Calculated density of states near the Fermi level and Fermi velocity for crystals that contain titanium

Below, the table shows the density of states near the Fermi level and Fermi velocity of 7 crystals that contain titanium, as we calculate them with LDA in Elk 10.4.9. The calculations use crystal structures that we relax beforehand with PBEsol. The column for mean atomic mass needs no calculation, since the formula alone determines it.

| crystal | structure | DOS within 0.2 eV of the Fermi level (states/eV per atom) | mean Fermi velocity (×10⁵ m/s) | mean atomic mass (u) |
|---|---|---|---|---|
| Ti2SiC | P-6m2 | 0.38 | 4.036 | 33.96 |
| TiNbN2 | P-6m2 | 0.61 | 2.452 | 42.20 |
| TiMoH | Amm2 | 0.67 | 4.091 | 48.27 |
| Li2TiTa | Pmm2 | 0.69 | 4.087 | 60.67 |
| TiVGe2 | Pmmm | 0.73 | 3.716 | 61.02 |
| TiSe | NiAs type | 0.58 | 2.511 | 63.42 |
| TiNbMo2 | P2/m | 1.14 | 3.929 | 83.17 |

The Fermi velocity ranges from 2.452 ×10⁵ m/s for TiNbN2 up to 4.091 ×10⁵ m/s for TiMoH. For this set of crystals, knowing the mean atomic mass tells us little about the Fermi velocity.